The table lists maximum atomic spin moment and gap between filled and empty levels for 9 point defects in crystals that contain oxygen, calculated with PBEsol0 in the unnamed plane-wave code. All structures were relaxed with r2SCAN before these calculations.

| crystal | crystal structure | defect | max. spin moment of an atom (μB) | gap between filled and empty levels (eV) |
|---|---|---|---|---|
| CrFeO3 | R-3 | Fe-on-Cr antisite, cell of 40 atoms | 3.94 | 3.3 |
| Cu2GeO4 | I4_1/amd | S-doped, cell of 28 atoms | 0.76 | 3.0 |
| MgO | rock salt | F interstitial, cell of 55 atoms | 0.66 | 4.4 |
| ZnSiO3 | Imm2 | 8.33% N | 0.55 | 2.9 |
| LuScSi2O7 | C2 | N-doped, cell of 33 atoms | 0.54 | 3.9 |
| SiGeO4 | C2 | F interstitial, cell of 37 atoms | 0.51 | 3.2 |
| KNa2AsO4 | I-42m | Sn-doped, cell of 32 atoms | 0.23 | 0.0 |
| ZrGeO4 | P4/nbm | In-doped, cell of 24 atoms | 0.14 | 0.0 |
| Li2O | antifluorite | H-doped, cell of 48 atoms | 0.02 | 0.0 |

Across the table, gaps between filled and empty levels and maximum atomic spin moments mostly rise together. Compare N-doped LuScSi2O7 with S-doped Cu2GeO4: the gap between filled and empty levels of N-doped LuScSi2O7 is larger at 3.9 eV (against 3.0 eV), but its maximum atomic spin moment of 0.54 μB is smaller than the 0.76 μB of S-doped Cu2GeO4. Crystals that contain silicon (3 in the table) average 3.3 eV in gap between filled and empty levels, against 1.8 eV for the others.